## Computed values of elastic constant C44, transverse speed of sound and minimum optical phonon frequency for crystals that contain bromine

This table contains 8 crystals that contain bromine together with their elastic constant C44, transverse speed of sound and minimum optical phonon frequency. None of the values were taken from elsewhere, since I calculated all of them with PET-OMat-S in UPET.

\begin{tabular}{lrrrr}
\hline
crystal & structure & C44 (GPa) & transverse speed of sound (km/s) & min. optical phonon at Γ (cm⁻¹) \\
\hline
Cs3SbAsBr9 & P3m1 & 5 & 1.1 & 13 \\
Cs2CuPbBr6 & Fm-3m & 10 & 1.2 & 22 \\
Na3I2Br & P-6m2 & 5 & 1.4 & 27 \\
CrCuAsBr & R3m & 17 & 1.8 & 27 \\
Ba2PBr & R-3m & 14 & 1.9 & 57 \\
Y2MgP2Br2 & R3m & 10 & 1.9 & 44 \\
La3MnBr3 & Pm-3m & 14 & 2.0 & 28 \\
Li4BrCl3 & R-3m & 17 & 2.8 & 59 \\
\hline
\end{tabular}

There is a rough trend in the table. The crystals with a higher minimum optical phonon frequency usually also have a higher transverse speed of sound. An example that breaks the pattern is Ba2PBr compared with La3MnBr3. Its minimum optical phonon frequency (57 cm⁻¹) is higher than that of La3MnBr3 (28 cm⁻¹), and still its transverse speed of sound (1.9 km/s) is lower than the 2.0 km/s of La3MnBr3. At the top of the range for transverse speed of sound is Li4BrCl3 with 2.8 km/s, and at the bottom is Cs3SbAsBr9 with 1.1 km/s.